### Calculated densities of states near the Fermi level of crystals that contain molybdenum

For 17 crystals that contain molybdenum, the densities of states near the Fermi level given here were calculated with PBE+rVV10L, using VASP 6.6.1. The calculations start from structures that had been relaxed beforehand with PBEsol. The column for mean atomic mass needs no calculation, since it follows from the chemical formula.

```
crystal    structure  DOS within 0.2 eV of the Fermi level (states/eV per atom)  mean atomic mass (u)
CrMo3N4        P-3m1                                                       0.57                 49.48
TiAlMoC        P-3m1                                                       0.31                 45.70
TiCo4Mo        F-43m                                                       1.75                 63.26
WMoN2          P-3m1                                                       0.44                 76.95
Mo2N        I4_1/amd                                                       0.68                 68.64
W3Mo2           C2/m                                                       0.49                148.68
PtMo            Pmma                                                       0.71                145.52
MoGe2         I4/mmm                                                       0.22                 80.40
TaCo4Mo        F-43m                                                       1.73                 85.44
HfMoN2          Pmmn                                                       0.16                 75.61
ZrCo4Mo        F-43m                                                       1.66                 70.48
Zr3MoN4         Cmmm                                                       0.32                 53.21
WMoO5           Amm2                                                       0.32                 51.40
MoO2        P4_2/mnm                                                       0.38                 42.65
HfTaMoSi6         P2                                                       0.29                 69.32
Ti3MoCN         Imm2                                                       0.49                 44.26
WMo             Cmme                                                       0.54                139.90
```

The mean atomic mass does not follow the density of states near the Fermi level in any clear way here. For the 3 crystals in the table that contain cobalt, the mean density of states near the Fermi level comes to 1.71 states/eV per atom. The remaining crystals have a mean of 0.42 states/eV per atom. The density of states near the Fermi level is highest for TiCo4Mo and lowest for HfMoN2, with values of 1.75 states/eV per atom and 0.16 states/eV per atom.